### Band gap, lattice parameter a and formation energy across crystals of space group I-4m2 that contain sulfur

We calculated the band gap, lattice parameter a and formation energy of 6 crystals of space group I-4m2 that contain sulfur. The method was r2SCAN+D3(BJ), and the runs were done in the unnamed code.

| crystal | band gap (eV) | a (Å) | formation energy (eV/atom) |
|---|---|---|---|
| Hg3TeS2 | 0.0 | 4.3490 | -0.21 |
| Cd3TeS2 | 1.0 | 4.3197 | -0.71 |
| MgHg4S5 | 0.4 | 4.1447 | -0.55 |
| ZnCd2Se2S | 1.4 | 4.1253 | -0.79 |
| Cd5S4O | 1.2 | 4.0833 | -0.89 |
| Zn3TeS2 | 1.7 | 3.9809 | -0.81 |

The lattice parameter a and the band gap tend to go opposite ways. A larger lattice parameter a usually comes with a smaller band gap. There can be exceptions. Not every pair follows this. For Cd3TeS2, the lattice parameter a is 4.3197 Å, above the 4.1447 Å of MgHg4S5. But the band gap of Cd3TeS2 is 1.0 eV, which is larger than the 0.4 eV of MgHg4S5.

Hg3TeS2 has the largest lattice parameter a here, 4.3490 Å. Zn3TeS2 has the smallest, 3.9809 Å. Go down a group with one element: Zn3TeS2 3.9809 Å, Cd3TeS2 4.3197 Å, Hg3TeS2 4.3490 Å. The lattice parameter a climbs steadily along the way.